**Shear modulus, formation energy, lattice parameter c and bulk modulus of crystals of space group Amm2 from calculation**

For 11 crystals of space group Amm2, we calculated the shear modulus, formation energy, lattice parameter c and bulk modulus with PET-OMat-S+D3(BJ), using UPET. The results are given below.

| crystal | shear modulus (GPa) | formation energy (eV/atom) | c (Å) | bulk modulus (GPa) |
|---|---|---|---|---|
| In2IBr | 8.7 | -0.7751 | 12.38 | 18 |
| AlGaIn2Sb3As | 23.9 | -0.0817 | 12.47 | 50 |
| In4SbAs2P | 23.9 | -0.1123 | 12.35 | 51 |
| In4SbAsP2 | 25.2 | -0.1082 | 12.26 | 53 |
| ZnCd3Se3S | 17.0 | -0.5840 | 11.91 | 53 |
| AlIn3Sb2P2 | 25.6 | -0.1001 | 12.25 | 54 |
| Ga2In6SbAs7 | 26.2 | -0.1651 | 12.14 | 54 |
| Mg2CdHgSeS3 | 15.4 | -0.9102 | 11.50 | 56 |
| Si3Ge4Pb | 33.5 | 0.1664 | 11.55 | 57 |
| Al4AsP3 | 44.7 | -0.5309 | 11.01 | 84 |
| Al4P3N | 49.7 | -0.6106 | 10.32 | 97 |

The shear modulus spans from 8.7 GPa for In2IBr to 49.7 GPa for Al4P3N. A higher shear modulus is, in most cases, accompanied by a higher bulk modulus. In4SbAsP2 departs from this trend. Its shear modulus is higher than that of Mg2CdHgSeS3 (25.2 GPa against 15.4 GPa), yet its bulk modulus is lower (53 GPa against 56 GPa). Averaged over the 4 crystals that contain aluminium, the shear modulus is 36.0 GPa, against 21.4 GPa for the other crystals.